### Calculated maximum gap near the Fermi level, distance to the site's neighbours and change in volume per atom for point defects in crystals that contain indium

This table gives computed maximum gap near the Fermi level, distance to the site's neighbours and change in volume per atom for 7 point defects in crystals that contain indium. The calculations used PBEsol as implemented in VASP 6.6.1.

```
crystal    crystal structure                                              defect  max. gap near the Fermi level (eV)  mean distance to neighbours (Å)  change in volume (%)
Sc3InO6                   Cm                                            16.7% Zn                                3.32                            2.178                  -0.3
GaInP2                    Cm                                              25% Sn                                0.50                            2.575                   1.1
ScAl2InO6                 R3                                            12.5% Si                                2.97                            1.818                  -0.7
InAlSb2                 P3m1                          Sn-doped, cell of 36 atoms                                0.35                            2.694                  -0.1
YSc2In2N5               I4mm                                              10% Ti                                0.56                            2.203                  -0.4
Y2Sc5InN8               C222                          Mg-doped, cell of 32 atoms                                0.53                            2.331                  -0.1
AlInP2                   R3m  7.14% Ge, −2.4% biaxial strain in the (0001) plane                                0.61                            2.501                   1.0
```

Crystals with a larger distance to the site's neighbours tend to have a smaller maximum gap near the Fermi level. The trend is not strict. Compare Sc3InO6 with 16.7% Zn with ScAl2InO6 with 12.5% Si. The distance to the site's neighbours is larger for Sc3InO6 with 16.7% Zn (2.178 Å against 1.818 Å). The maximum gap near the Fermi level is larger for Sc3InO6 with 16.7% Zn (3.32 eV against 2.97 eV). Sc3InO6 with 16.7% Zn and YSc2In2N5 with 10% Ti nearly match in distance to the site's neighbours (2.178 Å against 2.203 Å). In maximum gap near the Fermi level they differ clearly (3.32 eV against 0.56 eV).